Here we turn to 19 films that contain antimony. Their band gap and electron affinity, as listed in the table, come from calculations with PBE performed in SIESTA 5.4.2. The crystal structures had been relaxed beforehand with PBEsol.

```
crystal             crystal structure                    film  band gap (eV)  electron affinity (eV)
Ca4Sb2Se(11-20)                 P-6m2                  12.4 Å          1.084                     2.1
GaIn4Sb2P3(11-20)                 R3m                   4.3 Å          1.625                     3.4
AlIn2Sb2As(11-20)                P3m1                   4.4 Å          1.470                     3.5
GaInSbAs(11-20)                  P3m1                   4.3 Å          1.589                     3.5
KNa2SbS4(001)                   I-42m                   3.9 Å          2.455                     3.5
Ga3SbAs2(100)                    Imm2                   4.1 Å          1.422                     3.5
GaInSb2(11-20)                   P3m1                   4.5 Å          1.354                     3.5
GaSb(11-20)                  wurtzite                   8.6 Å          1.021                     3.6
Ga2SbP(11-20)                    P3m1                   8.1 Å          1.123                     3.7
Ga3In2SbAs4(010)                   Cm                   8.4 Å          1.073                     3.7
AlGa2SbAs2(010)                  Imm2                   8.3 Å          0.816                     3.8
GaAlSb2(11-20)                    R3m                  13.0 Å          0.625                     3.9
AlGa2SbP2(11-20)                    –  8 Å, Sb at the surface          0.916                     3.9
GaIn2Sb3(11-20)                  P3m1                   6.8 Å          0.152                     4.3
GaIn4Sb3As2(11-20)                R3m                   6.7 Å          0.277                     4.3
In3SbAsP(11-20)                  P3m1                   6.5 Å          0.442                     4.3
In2SbP(11-20)                     R3m                   6.6 Å          0.327                     4.4
IrSbTe(010)                    Pca2_1                  12.8 Å          0.446                     4.4
Ga3SbAsP(11-20)                  P3m1                   6.1 Å          0.235                     4.6
```

A larger electron affinity generally goes along with a smaller band gap in this table. Counter to this trend, the electron affinity of AlIn2Sb2As(11-20) (3.5 eV) is larger than that of Ca4Sb2Se(11-20) (2.1 eV), and yet the band gap of AlIn2Sb2As(11-20) (1.470 eV) is larger than that of Ca4Sb2Se(11-20) (1.084 eV). No crystal in the table exceeds KNa2SbS4(001) in band gap (2.455 eV), and none falls below GaIn2Sb3(11-20) (0.152 eV).